What follows is a table of 11 crystals of space group P4_2/mmc with their lattice parameter a, bulk modulus and elastic constant C11, each value calculated with r2SCAN in VASP 6.6.1.

\begin{tabular}{lrrr}
\hline
crystal & a (Å) & bulk modulus (GPa) & C11 (GPa) \\
\hline
NiS & 3.2906 & 117 & 198.3 \\
PdO & 3.0557 & 181 & 248.4 \\
AgO & 3.2350 & 120 & 141.1 \\
PbO & 3.4660 & 67 & 102.4 \\
NiSe & 3.4939 & 94 & 154.2 \\
NiO & 2.7917 & 214 & 322.6 \\
PtS & 3.4959 & 145 & 214.9 \\
PdSe & 3.6739 & 90 & 120.8 \\
PtSe & 3.6695 & 119 & 172.5 \\
SnSe & 3.8410 & 35 & 39.0 \\
PdS & 3.4968 & 111 & 159.2 \\
\hline
\end{tabular}

The elastic constant C11 follows the bulk modulus fairly well, in the sense that crystals whose bulk modulus is higher mostly have a higher elastic constant C11 too. Not every pair fits, though. AgO has a bulk modulus of 120 GPa and NiS one of 117 GPa, so AgO is the one with the higher bulk modulus, and still its elastic constant C11 of 141.1 GPa is lower than the 198.3 GPa of NiS. The mean bulk modulus is 84 GPa for the 4 crystals that contain selenium and 136 GPa for all the others. Stepping down the group for the one element that changes does not move the bulk modulus consistently either way, as the series NiSe 94 GPa, PdSe 90 GPa, PtSe 119 GPa shows.